For 11 crystals of space group Cmmm, the maximum zone-centre phonon frequency without LO shift, formation energy, minimum optical phonon frequency and density were calculated with PBEsol, using VASP 6.6.1, and are collected in the table below.

```
crystal    max. phonon at Γ, no LO shift (cm⁻¹)  formation energy (eV/atom)  min. optical phonon at Γ (cm⁻¹)  density (g/cm³)
VAl                                         334                     -0.2158                           217.42              4.7
NbMn                                        276                      0.0828                           192.67              8.8
TiMo                                        237                     -0.0949                           175.26              7.8
TiNbAl2                                     344                     -0.3663                           137.68              5.0
HfGeO4                                      800                     -2.6455                           132.08              8.0
Al3PtRu2                                    354                     -0.8650                           111.85              9.9
Hf2GeSnO8                                   781                     -2.6714                            81.85              8.1
Hf4CN                                       640                     -1.0495                            44.85             13.2
ZnCd3O4                                     479                     -1.1146                            38.72              7.9
Cs5Br2Cl3                                   135                     -1.9506                            25.77              4.3
CsAsCl4                                     273                     -1.0877                          -136.23              2.8
```

On the whole, the formation energy and the minimum optical phonon frequency rise together: where the formation energy is higher, the minimum optical phonon frequency is mostly higher too. An exception can be seen in CsAsCl4 and Hf2GeSnO8. With a formation energy of -1.0877 eV/atom against -2.6714 eV/atom, CsAsCl4 has the higher formation energy, and still its minimum optical phonon frequency is lower: -136.23 cm⁻¹ against 81.85 cm⁻¹ for Hf2GeSnO8. The comparison of Hf4CN with HfGeO4 shows the same kind of departure. Although Hf4CN has a higher formation energy than HfGeO4 (-1.0495 eV/atom versus -2.6455 eV/atom), its minimum optical phonon frequency is lower, 44.85 cm⁻¹ as opposed to 132.08 cm⁻¹. The formation energy ranges from -2.6714 eV/atom for Hf2GeSnO8 to 0.0828 eV/atom for NbMn. The 3 crystals that contain oxygen have a mean formation energy of -2.1438 eV/atom. For the others, the mean is -0.6934 eV/atom.

In the table of phonon frequencies, a negative value marks an imaginary frequency. Such a frequency shows that the structure is not stable in this form.